Here are 8 films with (001) faces. Their band gap, ionisation energy and electron affinity were calculated with PBE in VASP 6.6.1. Relaxation was done separately, with LDA.

```
crystal	crystal structure	film	band gap (eV)	ionisation energy (eV)	electron affinity (eV)
SiO2(001)	P4_12_12	8.6 Å	3.80	7.9	4.08
LiF(001)	rock salt	13.7 Å	6.89	7.6	0.76
TaNO(001)	P2_1/c	7.6 Å	1.87	6.9	4.99
NaF(001)	rock salt	6.8 Å	5.76	6.8	1.01
AlGaO3(001)	C2/m	11.0 Å	1.65	6.8	5.11
TiO2(001)	–	9 Å, O at the surface	2.53	6.3	3.78
Ti3S2O4(001)	–	9 Å, S at the surface	0.54	6.0	5.46
Sc2AlN3(001)	Cmcm	8.7 Å	0.64	3.5	2.88
```

The electron affinity and the band gap tend to move in opposite directions: larger electron affinity, smaller band gap. An exception: SiO2(001) has a larger electron affinity than Sc2AlN3(001) (4.08 eV, 2.88 eV), and still its band gap is larger (3.80 eV, 0.64 eV). Split the table: the 5 crystals that contain oxygen average 2.08 eV in band gap, the others 4.43 eV. LiF(001) has the largest band gap (6.89 eV), Ti3S2O4(001) the smallest (0.54 eV).